**Crystals of space group P-6m2 compared by elastic constant C11 and mean nearest-neighbour distance**

Each of the 12 crystals of space group P-6m2 in the table has its elastic constant C11 and mean nearest-neighbour distance listed, as calculated with PET-OMat-S in UPET.

| crystal | C11 (GPa) | mean nearest-neighbour distance (Å) |
|---|---|---|
| Cs2HfPCl | 46 | 3.08 |
| Cu3Au3Sn2 | 56 | 2.76 |
| KMoAsCl2 | 62 | 2.60 |
| AgPd2Sn | 99 | 2.72 |
| ScTiInC | 209 | 2.43 |
| DyFePt4 | 234 | 2.72 |
| ZrCo6SiGe5 | 291 | 2.43 |
| HfCo6Si3Ge3 | 314 | 2.39 |
| LiMgCo12P8 | 343 | 2.27 |
| Ti4MoN5 | 529 | 2.13 |
| Ta2NbCN2 | 558 | 2.25 |
| TaW4N5 | 596 | 2.21 |

In most pairs, the crystal with the higher elastic constant C11 has the smaller mean nearest-neighbour distance. An exception appears with DyFePt4 (elastic constant C11 234 GPa, mean nearest-neighbour distance 2.72 Å) and KMoAsCl2 (elastic constant C11 62 GPa, mean nearest-neighbour distance 2.60 Å): the crystal with the higher elastic constant C11, DyFePt4, has the larger mean nearest-neighbour distance. Averaged over the 3 crystals that contain nitrogen, the elastic constant C11 is 561 GPa, against 184 GPa for the rest.